### Work function, density of states near the Fermi level, surface energy and mean nearest-neighbour distance of films that contain aluminium

Here 7 films that contain aluminium appear with their work function, density of states near the Fermi level, surface energy and mean nearest-neighbour distance, each computed with r2SCAN using the unnamed plane-wave code.

```
crystal       crystal structure    film  work function (eV)  DOS within 0.2 eV of the Fermi level (states/eV per atom)  surface energy (J/m²)  mean nearest-neighbour distance (Å)
TiAl4Mo(001)               C2/m  12.1 Å                4.23                                                       0.37                   1.78                                2.651
AlCu(100)                  C2/m   6.0 Å                4.24                                                       0.40                   1.58                                2.410
Al2Au(111)         antifluorite   6.9 Å                4.43                                                       0.57                   1.19                                2.562
Al2CoNi(110)             P4/mmm   5.9 Å                4.87                                                       0.58                   2.06                                2.423
BaAl4(100)               I4/mmm   6.8 Å                3.62                                                       0.60                   0.89                                2.864
TiAl4(11-20)               R-3m   8.8 Å                3.71                                                       0.61                   1.32                                2.728
AlNi(110)             CsCl type   4.0 Å                4.85                                                       0.71                   1.84                                2.447
```

- Crystals with a larger work function mostly have a smaller mean nearest-neighbour distance.
- AlNi(110) breaks the pattern relative to AlCu(100). Its work function is larger (4.85 eV against 4.24 eV), and still its mean nearest-neighbour distance is larger (2.447 Å against 2.410 Å).
- Al2CoNi(110) has the largest work function in the table, 4.87 eV, and BaAl4(100) the smallest, 3.62 eV.